**Calculated band gaps for crystals that contain oxygen**

Here you will find calculated values of the band gaps for 9 crystals that contain oxygen. The calculations were done with LAK in VASP. The crystal structures had been relaxed with PBEsol before these calculations were made. Please keep in mind that the mean atomic mass follows from the formula alone and did not come out of the calculations.

```json
[
  {"crystal": "Mg3ZnO4 (Pm-3m)", "band gap (eV)": 3.3, "mean atomic mass (u)": 25},
  {"crystal": "YPO4 (I4_1/amd)", "band gap (eV)": 6.8, "mean atomic mass (u)": 31},
  {"crystal": "SrCaTi2O6 (P4mm)", "band gap (eV)": 2.5, "mean atomic mass (u)": 32},
  {"crystal": "Na2ZrMoO6 (R3)", "band gap (eV)": 2.5, "mean atomic mass (u)": 33},
  {"crystal": "Zr3SiO8 (P-4m2)", "band gap (eV)": 2.5, "mean atomic mass (u)": 36},
  {"crystal": "MoO3 (ReO3 type)", "band gap (eV)": 0.3, "mean atomic mass (u)": 36},
  {"crystal": "HfTi5O6 (P-6)", "band gap (eV)": 0.0, "mean atomic mass (u)": 43},
  {"crystal": "Sr2CaTa3O9 (P4/mmm)", "band gap (eV)": 0.0, "mean atomic mass (u)": 60},
  {"crystal": "PbTiO3 (P4mm)", "band gap (eV)": 2.2, "mean atomic mass (u)": 61}
]
```

The mean atomic mass and the band gap tend to run in opposite directions here: a higher mean atomic mass usually comes with a smaller band gap. PbTiO3 and HfTi5O6 go against this tendency. The mean atomic mass of PbTiO3 (61 u) is higher than that of HfTi5O6 (43 u), yet its band gap (2.2 eV) is larger than the band gap of HfTi5O6 (0.0 eV).